Table of band gap and effective electron mass for crystals that contain oxygen

The following band gap and effective electron mass of 12 crystals that contain oxygen were calculated with VASP at the PBEsol level.

```json
[
  {"crystal": "Ba3ZrHf2O9", "structure": "P4/mmm", "band gap (eV)": 3.3, "electron mass (mₑ)": 0.51},
  {"crystal": "Mg4Cd3O7", "structure": "Imm2", "band gap (eV)": 1.2, "electron mass (mₑ)": 0.24},
  {"crystal": "Li2La2Ti3O10", "structure": "I4/mmm", "band gap (eV)": 2.1, "electron mass (mₑ)": 0.58},
  {"crystal": "NaLaSn2O6", "structure": "I-42m", "band gap (eV)": 2.0, "electron mass (mₑ)": 0.31},
  {"crystal": "Sc4ZnCdO8", "structure": "R3m", "band gap (eV)": 3.2, "electron mass (mₑ)": 0.51},
  {"crystal": "Na4GeO4", "structure": "P-1", "band gap (eV)": 2.9, "electron mass (mₑ)": 0.40},
  {"crystal": "SrCa3Al6O13", "structure": "R3m", "band gap (eV)": 3.7, "electron mass (mₑ)": 0.45},
  {"crystal": "LuYV2O8", "structure": "I-4", "band gap (eV)": 2.6, "electron mass (mₑ)": 2.46},
  {"crystal": "Cd3SiO5", "structure": "P4/nmm", "band gap (eV)": 1.0, "electron mass (mₑ)": 0.24},
  {"crystal": "SiO2", "structure": "P2_1/c", "band gap (eV)": 5.6, "electron mass (mₑ)": 0.51},
  {"crystal": "La4MgZnO8", "structure": "Cmmm", "band gap (eV)": 1.4, "electron mass (mₑ)": 0.55},
  {"crystal": "TaCuO3", "structure": "Cmcm", "band gap (eV)": 1.2, "electron mass (mₑ)": 1.51}
]
```

The table gives no sign of a systematic relation between band gap and effective electron mass.